Calculations with LDA (VWN) in FLEUR were carried out for 6 crystals that contain germanium, and the resulting densities of states at the Fermi level are collected below. Prior to these calculations, the structures had been relaxed with PBE. Mean atomic masses are given for reference and were obtained from the formulae, not from the calculations.

\begin{tabular}{lrrr}
\hline
crystal & structure & DOS at the Fermi level (states/eV per atom) & mean atomic mass (u) \\
\hline
GeSb & zinc blende & 1.156 & 97.2 \\
GeSb & rock salt & 0.540 & 97.2 \\
GeSb & P4/mmm & 0.528 & 97.2 \\
GeSb & NiAs type & 0.449 & 97.2 \\
Pd4SiGe3 & R3 & 0.328 & 84.0 \\
Ni4SiGe3 & R3 & 0.324 & 60.1 \\
\hline
\end{tabular}

The density of states at the Fermi level is highest for GeSb (zinc blende), with 1.156 states/eV per atom, and lowest for Ni4SiGe3, with 0.324 states/eV per atom. A general tendency is seen: as the density of states at the Fermi level becomes higher, the mean atomic mass mostly becomes higher too. For Pd4SiGe3 (0.328 states/eV per atom) and Ni4SiGe3 (0.324 states/eV per atom), the density of states at the Fermi level is nearly the same, whereas the mean atomic mass is 84.0 u for the former and 60.1 u for the latter.